Table of maximum atomic spin moment and band gap for crystals that contain tin

For 10 crystals that contain tin, the maximum atomic spin moment and band gap were calculated at the LAK level using VASP 6.6.1. The results are collected in the following table. These calculations start from structures relaxed with r2SCAN.

```
crystal     structure  max. spin moment of an atom (μB)  band gap (eV)
Sr2RuSnO6      P4/mmm                               1.4            0.0
NaFeSn2O6        C2/c                               4.2            1.9
VSnO4         P-42_1m                               1.0            1.0
VSnO4            Cmmm                               1.0            0.8
InNi3Au3Sn       Pmm2                               0.9            0.0
Sr2RuSnO6        I4/m                               1.5            0.5
VSn3O8           Immm                               1.0            1.1
Nb2VSnO8         Imm2                               2.2            0.0
NbVSn2O8         Immm                               1.8            0.8
InNi3Pd3Sn       Pmm2                               1.1            0.0
```

Of all entries, NaFeSn2O6 has the largest maximum atomic spin moment (4.2 μB) and InNi3Au3Sn the smallest (0.9 μB). Within this set, the band gap does not follow the maximum atomic spin moment in any clear way.